**Calculated volume per atom and density of crystals that contain yttrium**

For this exercise I calculated the volume per atom and density of 13 crystals that contain yttrium with PET-OMat-S+D3(BJ), running UPET, and collected the results in the table below. The mean atomic mass in the table is not a result of the calculations. It follows from the formula alone.

| crystal | structure | volume per atom (Å³) | mean atomic mass (u) | density (g/cm³) |
|---|---|---|---|---|
| YTaO4 | P2_1 | 11.872 | 55.64 | 7.782 |
| YGaIn2O6 | R3 | 12.477 | 48.43 | 6.445 |
| YAgSe2 | P2_12_12_1 | 23.814 | 88.68 | 6.184 |
| LaYO3 | P3m1 | 14.863 | 55.16 | 6.163 |
| YSc2Ga3N6 | Cm | 11.124 | 39.34 | 5.872 |
| Y2O3 | Pbcn | 14.034 | 45.16 | 5.344 |
| Y2O3 | Ia-3 | 14.848 | 45.16 | 5.051 |
| YAlN2 | P4/mmm | 11.932 | 35.98 | 5.006 |
| YI3 | P-31m | 41.542 | 117.40 | 4.693 |
| YSc3AlN5 | Cm | 11.407 | 32.08 | 4.670 |
| Y4Sb2Te3 | P-43m | 39.055 | 109.10 | 4.639 |
| YVO4 | I4_1/amd | 13.498 | 33.97 | 4.179 |
| KYS2 | R-3m | 25.135 | 48.03 | 3.173 |

No crystal in the table has a volume per atom above that of YI3 (41.542 Å³) or below that of YSc2Ga3N6 (11.124 Å³). On the whole, mean atomic mass rises with volume per atom in this table, though not in every case.

Among the exceptions I count Y2O3 (Ia-3) and YTaO4. Here the crystal with the larger volume per atom, Y2O3 (Ia-3) (14.848 Å³ against 11.872 Å³), has the lower mean atomic mass (45.16 u against 55.64 u). A mean volume per atom of 13.599 Å³ holds for the 6 crystals that contain oxygen, and one of 23.430 Å³ for all others.